## Results for point defects in crystals that contain oxygen: maximum atomic spin moment and maximum gap near the Fermi level

The table below lists maximum atomic spin moment and maximum gap near the Fermi level for 19 point defects in crystals that contain oxygen, all calculated with PBE in VASP 6.6.1. Before these calculations, the crystal structures were relaxed with a different method, PBEsol.

| crystal | crystal structure | defect | max. spin moment of an atom (μB) | max. gap near the Fermi level (eV) |
|---|---|---|---|---|
| Hf3TiO8 | P-43m | Hf vacancy, cell of 23 atoms | 0.000 | 3.52 |
| Ba3Zr2O7 | I4/mmm | O vacancy (site 2 of 3), cell of 23 atoms | 0.007 | 2.54 |
| La5YO9 | Cm | Li interstitial, cell of 31 atoms | 0.073 | 3.22 |
| InCuO2 | R-3m | Hg-doped, cell of 28 atoms | 0.114 | 0.38 |
| ScGaIn2O6 | R3 | Hg-doped, cell of 40 atoms | 0.138 | 1.90 |
| Y3ScO6 | P3m1 | Cl-doped, cell of 30 atoms | 0.140 | 3.35 |
| SnSiO4 | I-4 | Bi-doped, cell of 30 atoms | 0.156 | 1.85 |
| Hf2GeO6 | C222 | Al-doped, cell of 36 atoms | 0.159 | 4.25 |
| Ba2LaTaO6 | R-3 | Ba vacancy, cell of 39 atoms | 0.168 | 3.79 |
| Y2O3 | P-3m1 | H interstitial, cell of 31 atoms | 0.189 | 3.79 |
| ScInCu2O4 | P-3m1 | In vacancy, cell of 31 atoms | 0.228 | 1.63 |
| Al3GaO6 | Cm | P-doped, cell of 30 atoms | 0.276 | 2.36 |
| Mg3Zn2CdO6 | P3m1 | 4.17% N | 0.369 | 0.97 |
| Mg2ZnO3 | P-3m1 | N-doped, +3% biaxial strain in the (0001) plane, cell of 24 atoms | 0.371 | 2.27 |
| TiZnO3 | R-3 | Ti vacancy, cell of 39 atoms | 0.454 | 2.66 |
| HfO2 | P4_2/mnm | N-doped, cell of 24 atoms | 0.498 | 2.78 |
| GeC3O8 | C2 | 6.25% N | 0.517 | 3.53 |
| NaLiTaNbO6 | R3 | Ta vacancy, cell of 39 atoms | 0.815 | 2.79 |
| Mg3MnO4 | C2/m | O vacancy (next to 5 Mg and 1 Mn), cell of 31 atoms | 4.369 | 0.70 |

- The maximum atomic spin moment and the maximum gap near the Fermi level appear to vary independently across this table.
- Bi-doped SnSiO4 and Al-doped Hf2GeO6 have nearly the same maximum atomic spin moment (0.156 μB and 0.159 μB), but clearly different maximum gaps near the Fermi level: 1.85 eV against 4.25 eV.
- Among the crystals that contain magnesium, 3 in number, the mean maximum atomic spin moment is 1.703 μB. For the other crystals it is 0.246 μB.
- The largest maximum atomic spin moment in the table belongs to the O vacancy in Mg3MnO4 (4.369 μB), the smallest to the Hf vacancy in Hf3TiO8 (0.000 μB).